### Computed substitution energy and maximum gap near the Fermi level across bromine-doped crystals

The substitution energy and maximum gap near the Fermi level of 7 bromine-doped crystals were computed in VASP at the PBE level and are listed here.

\begin{tabular}{lrrrr}
\hline
crystal & crystal structure & defect & substitution energy (eV) & max. gap near the Fermi level (eV) \\
\hline
ZrTi3O8 & C222 & Br-doped, cell of 36 atoms & 4.69 & 2.4 \\
LiGaS2 & I-42d & Br-doped, cell of 32 atoms & 1.47 & 2.3 \\
ZnS & wurtzite & Br-doped, cell of 36 atoms & 1.92 & 2.0 \\
Zr2TeSO2 & P2\_1 & Br-doped, cell of 24 atoms & 1.19 & 1.5 \\
NaS & P6\_3/mmc & Br-doped, cell of 32 atoms & -0.47 & 1.3 \\
GaTe & – & Br-doped, sheet, cell of 36 atoms & 0.38 & 1.2 \\
Sb4Te3S3 & – & Br-doped, sheet, cell of 20 atoms & -0.07 & 0.5 \\
\hline
\end{tabular}

The maximum gap near the Fermi level and the substitution energy mostly rise together across the table. Compare Br-doped LiGaS2 with Br-doped ZnS: the maximum gap near the Fermi level is 2.3 eV against 2.0 eV, while the substitution energy is 1.47 eV against 1.92 eV, so Br-doped LiGaS2 has the lower substitution energy despite the larger maximum gap near the Fermi level. The maximum gap near the Fermi level ranges from 0.5 eV for Br-doped Sb4Te3S3 to 2.4 eV for Br-doped ZrTi3O8. Averaged over the 3 crystals that contain tellurium, the maximum gap near the Fermi level is 1.1 eV, against 2.0 eV for the rest. The defects carry no charge, and the energies assume exchange of atoms with the pure elements.